Each row is one of 13 crystals that contain tellurium, and the columns give its minimum direct gap, maximum zone-centre phonon frequency without LO shift and minimum optical phonon frequency as calculated with LDA using VASP.

| crystal | structure | minimum direct gap (eV) | max. phonon at Γ, no LO shift (cm⁻¹) | min. optical phonon at Γ (cm⁻¹) |
|---|---|---|---|---|
| Rb2Te | P6_3/mmc | 1.43 | 115.50 | 41.75 |
| CdPbTe2 | P3m1 | 1.28 | 151.39 | 14.63 |
| GeBi2Te4 | R-3m | 0.34 | 152.53 | 33.42 |
| Cd4Te3Se | P-43m | 0.47 | 174.19 | 34.97 |
| CeTeO | half-Heusler | 0.83 | 192.55 | −127.45 |
| Zn4TeSe2S | Amm2 | 0.56 | 293.57 | 46.67 |
| Ga2TeSe | R3m | 0.25 | 294.16 | 51.72 |
| Zn3TeS2 | P3m1 | 0.23 | 338.88 | 44.31 |
| Mg2TeS | P3m1 | 1.42 | 352.89 | 60.30 |
| Al2TeSe | R3m | 1.12 | 441.57 | 54.50 |
| Cs2Zn3TeN2 | P6/mmm | 0.67 | 825.12 | −48.59 |
| Li5GaTeN2 | P4/mmm | 0.49 | 826.57 | 83.78 |
| Li5AlTeN2 | P4/mmm | 0.50 | 827.67 | 106.06 |

The minimum direct gap ranges from 0.23 eV for Zn3TeS2 up to 1.43 eV for Rb2Te. Sorting by maximum zone-centre phonon frequency without LO shift does not sort the crystals by minimum direct gap in any clear way, so the two seem unrelated in this table. With 151.39 cm⁻¹ and 152.53 cm⁻¹, CdPbTe2 and GeBi2Te4 are close in maximum zone-centre phonon frequency without LO shift, yet their minimum direct gap is quite different, 1.28 eV and 0.34 eV. When a phonon frequency in the table is negative, it is really imaginary. The structure is then not stable in the form given. Some of these crystals exist only on paper, and calculations like these do not show which of them can be made.